Using PBEsol as implemented in Quantum ESPRESSO, we computed the density of states near the Fermi level, lattice parameter a and formation energy of 10 crystals with the Heusler structure, and the table shows them side by side. Unlike the other columns, the mean atomic mass comes straight from the formula rather than from the calculations.

| crystal | DOS within 0.2 eV of the Fermi level (states/eV per atom) | a (Å) | formation energy (eV/atom) | mean atomic mass (u) |
|---|---|---|---|---|
| Zn2CdAg | 0.18 | 6.353 | 0.0352 | 87.8 |
| NbPtRu2 | 1.32 | 6.196 | 0.0087 | 122.5 |
| TiInCu2 | 0.48 | 6.153 | −0.1583 | 72.4 |
| Al2NiAg | 0.23 | 6.036 | −0.2860 | 55.1 |
| NbCo2Ag | 0.44 | 5.955 | 0.1352 | 79.7 |
| AlCo2Ag | 1.29 | 5.850 | 0.0838 | 63.2 |
| TiNi2Cu | 0.92 | 5.724 | −0.2973 | 57.2 |
| VNi2Si | 0.84 | 5.640 | −0.4064 | 49.1 |
| MnNi2Si | 0.68 | 5.619 | −0.3845 | 50.1 |
| VMn2Si | 0.72 | 5.599 | −0.5912 | 47.2 |

A larger lattice parameter a generally goes with a higher mean atomic mass here, although individual crystals may not follow it. The rule does not hold for every pair. Al2NiAg has a larger lattice parameter a than AlCo2Ag (6.036 Å against 5.850 Å), yet a lower mean atomic mass (55.1 u against 63.2 u). The largest lattice parameter a in the table belongs to Zn2CdAg, at 6.353 Å, and the smallest lattice parameter a to VMn2Si, at 5.599 Å. Those that contain silicon, 3 in all, reach a mean lattice parameter a of 5.619 Å, while the remaining crystals average 6.038 Å.